Computed Debye temperature and shear modulus of crystals that contain aluminium

The table summarizes the Debye temperature and shear modulus computed for 11 crystals that contain aluminium, using the HISS method as implemented in the unnamed plane-wave code.

```
crystal        structure  elastic Debye temperature (K)  shear modulus (GPa)
AlB3As2P2           Fmm2                            722               111.88
Al2Co       antifluorite                            479                52.93
Y3AlO              Pm-3m                            407                56.68
TiAlAg2           P4/mmm                            282                33.38
Zn2AlAgTe4         I-42m                            220                22.79
Al2Ru               Cmcm                            558               102.24
Al2Ru               Fddd                            627               130.38
Zn2AlAuTe4         I-42m                            219                25.26
AlAg             WC type                            328                42.63
Mg2AlAgSe4         I-42m                            245                18.98
Li2Al2SeS3            C2                            381                24.28
```

A broad positive correlation between shear modulus and Debye temperature is observed, with a higher shear modulus mostly going together with a higher Debye temperature. One counterexample is found in TiAlAg2, whose shear modulus is higher than that of Li2Al2SeS3 (33.38 GPa against 24.28 GPa) while its Debye temperature is lower (282 K against 381 K). Zn2AlAuTe4 and Mg2AlAgSe4 do not follow the tendency either. With 25.26 GPa against 18.98 GPa, the shear modulus of Zn2AlAuTe4 is higher, but its Debye temperature is lower (219 K against 245 K). A mean shear modulus of 29.45 GPa is found for the 4 crystals that contain silver, and of 71.95 GPa for the others.